Below are calculated density, density of states near the Fermi level, band gap and lattice parameter a for 6 crystals of space group R-3m that contain nitrogen. Method: SCAN, program: VASP.

\begin{tabular}{lrrrr}
\hline
crystal & density (g/cm³) & DOS within 0.2 eV of the Fermi level (states/eV per atom) & band gap (eV) & a (Å) \\
\hline
Zr2Mo3N5 & 8.309 & 0.5 & 0.0 & 3.1570 \\
Zr3Mo2N5 & 7.947 & 0.5 & 0.0 & 3.1974 \\
Ti5C2N3 & 5.207 & 0.3 & 0.0 & 3.0195 \\
Zr2Hf3N5 & 11.251 & 0.3 & 0.0 & 3.1993 \\
Zr5C2N3 & 6.967 & 0.2 & 0.0 & 3.2792 \\
Hf5C2N3 & 13.562 & 0.2 & 0.0 & 3.2161 \\
\hline
\end{tabular}

Of all the crystals here, Ti5C2N3 has the smallest lattice parameter a, 3.0195 Å, and Zr5C2N3 the largest, 3.2792 Å. On the whole, lattice parameter a goes down as density of states near the Fermi level goes up: where the density of states near the Fermi level is higher, the lattice parameter a tends to be smaller. Compare Zr3Mo2N5 and Ti5C2N3: Zr3Mo2N5 has a density of states near the Fermi level of 0.5 states/eV per atom and Ti5C2N3 one of 0.3 states/eV per atom, so Zr3Mo2N5 has the higher density of states near the Fermi level. Its lattice parameter a is larger, though: 3.1974 Å for Zr3Mo2N5, 3.0195 Å for Ti5C2N3. Here one element moves down its group (Ti5C2N3 3.0195 Å, Zr5C2N3 3.2792 Å, Hf5C2N3 3.2161 Å), and the lattice parameter a changes direction along the way.